For 10 crystals that contain cobalt, the volume per atom and net spin moment per atom were calculated with PBE in VASP and collected in the table below. The mean atomic mass came from the formula alone and needed no calculation.

| crystal | mean atomic mass (u) | volume per atom (Å³) | net moment per atom (μB) |
|---|---|---|---|
| Zr5Ga3Co (P6_3/mcm) | 80 | 19.1 | 0.0 |
| Sc9Co3WP (P6_3/mmc) | 57 | 18.6 | 0.0 |
| CoPd2Sb (P-3m1) | 98 | 16.8 | 0.0 |
| Co2AuGe2 (Pmma) | 92 | 14.5 | 0.0 |
| ScCoNiSi3 (I4/mmm) | 41 | 14.3 | 0.0 |
| TaCrCo (P3m1) | 97 | 14.0 | 1.0 |
| V2CrGa2Co3 (Pn-3m) | 59 | 12.1 | 0.1 |
| MnCo2Ni (Pmm2) | 58 | 11.1 | 1.4 |
| Mn2BeCo5C2 (P4/mbm) | 44 | 9.5 | 0.9 |
| LiCo6N4 (P-6m2) | 38 | 8.5 | 0.3 |

Crystals with a larger volume per atom tended to have a smaller net spin moment per atom. Compared with LiCo6N4, TaCrCo had a larger volume per atom, 14.0 Å³ against 8.5 Å³, but a larger net spin moment per atom, 1.0 μB against 0.3 μB, contrary to the tendency.

Calculations with PBE usually give slightly larger volumes than measured, and hence slightly lower densities.